**Survey of maximum atomic spin moment and maximum gap near the Fermi level in point defects in crystals that contain selenium**

Each row gives the calculated maximum atomic spin moment and maximum gap near the Fermi level for one of 12 point defects in crystals that contain selenium. The calculations used HSE06, run in VASP 6.6.1. All structures had been relaxed with PBE before these calculations.

| crystal | crystal structure | defect | max. spin moment of an atom (μB) | max. gap near the Fermi level (eV) |
|---|---|---|---|---|
| KNaLi2Se2 | P4mm | 25% P, +1% biaxial strain in the (001) plane | 0.3 | 1.9 |
| Mg3Te2Se | P6_3mc | In-doped, cell of 36 atoms | 0.3 | 1.8 |
| MgSe | rock salt | P-doped, cell of 54 atoms | 0.2 | 2.0 |
| Cs2Ni3Se4 | Fmmm | Ni vacancy (site 2 of 2), cell of 35 atoms | 0.2 | 0.9 |
| Al4Ga2Te3Se3 | – | 25% Pb, sheet | 0.2 | 0.7 |
| GaInSe2 | – | Pb-doped, sheet, cell of 36 atoms | 0.2 | 1.1 |
| ZnSe | wurtzite | As-doped, +2% biaxial strain in the (0001) plane, cell of 36 atoms | 0.2 | 1.6 |
| Ge4Se3S | – | Sb-doped, sheet, cell of 32 atoms | 0.1 | 1.0 |
| ZnGa2Se4 | I-4 | 10% Ge, +3% biaxial strain in the (001) plane | 0.1 | 1.2 |
| GeSe | – | Sb-doped, sheet, cell of 36 atoms | 0.1 | 1.0 |
| ZnCdTeSe | Pmm2 | As-doped, cell of 32 atoms | 0.1 | 1.0 |
| Al2TeSe | – | I-doped, sheet, cell of 36 atoms | 0.0 | 2.0 |

Dividing the table by whether the crystals contain gallium gives 3 crystals with a mean maximum gap near the Fermi level of 1.0 eV and a remainder with a mean of 1.5 eV. Sorting by maximum gap near the Fermi level gives no consistent order in maximum atomic spin moment.